So far, 14 crystals that contain indium have been calculated with PBE in the unnamed plane-wave code, and their formation energy, effective hole mass, band gap and volume per atom are listed in the table.

\begin{tabular}{lrrrrr}
\hline
crystal & structure & formation energy (eV/atom) & hole mass (mₑ) & band gap (eV) & volume per atom (Å³) \\
\hline
GaIn2BN4 & Pm & 0.06 & 0.2 & 0.5 & 12.360 \\
AlIn3P4 & Amm2 & -0.32 & 0.2 & 0.9 & 24.925 \\
Al2In3N5 & R3m & -0.35 & 0.2 & 0.4 & 13.807 \\
Al3GaIn2P6 & Cm & -0.45 & 0.3 & 1.5 & 22.581 \\
YAlIn2N4 & Cm & -0.55 & 1.9 & 0.7 & 15.091 \\
AlGaIn2S6 & Cm & -0.66 & 1.2 & 1.1 & 21.708 \\
Al3GaIn4S12 & R3 & -0.69 & 0.7 & 0.9 & 20.143 \\
ScAl3In2N6 & P3m1 & -0.81 & 0.5 & 0.8 & 13.036 \\
ScAl2InN4 & P3m1 & -0.95 & 0.9 & 1.6 & 12.922 \\
Sc3GaInN5 & Cm & -1.00 & 0.5 & 1.5 & 11.508 \\
Y2ScInN4 & I-4m2 & -1.18 & 0.4 & 0.8 & 13.589 \\
Cs2InTlCl6 & Fm-3m & -1.54 & 0.7 & 2.5 & 35.677 \\
NbInO4 & Cmmm & -2.18 & 2.0 & 2.0 & 12.740 \\
TaInO4 & Cmmm & -2.29 & 2.0 & 2.5 & 12.763 \\
\hline
\end{tabular}

Crystals with a larger effective hole mass mostly have a lower formation energy, though not in every case. For YAlIn2N4 and Y2ScInN4, things go the other way: YAlIn2N4 leads in effective hole mass with 1.9 mₑ against 0.4 mₑ, but its formation energy is higher, at −0.55 eV/atom compared with −1.18 eV/atom.